None of the numbers in this table were measured. They are the minimum direct gap and mean nearest-neighbour distance of 6 crystals that contain rhodium, computed with LDA in VASP 6.6.1.

| crystal | structure | minimum direct gap (eV) | mean nearest-neighbour distance (Å) |
|---|---|---|---|
| HfRhSb | half-Heusler | 1.8 | 2.679 |
| HfRhP | half-Heusler | 1.1 | 2.538 |
| LaRhO3 | Pnma | 0.6 | 2.088 |
| MgRh2O4 | spinel | 1.0 | 2.000 |
| HfRhBi | half-Heusler | 0.5 | 2.728 |
| NaRhO2 | R-3m | 1.4 | 2.114 |

The minimum direct gap does not appear to follow the mean nearest-neighbour distance in any clear way for this set of crystals. No crystal here exceeds HfRhSb in minimum direct gap, which reaches 1.8 eV, and none falls below HfRhBi, at 0.5 eV.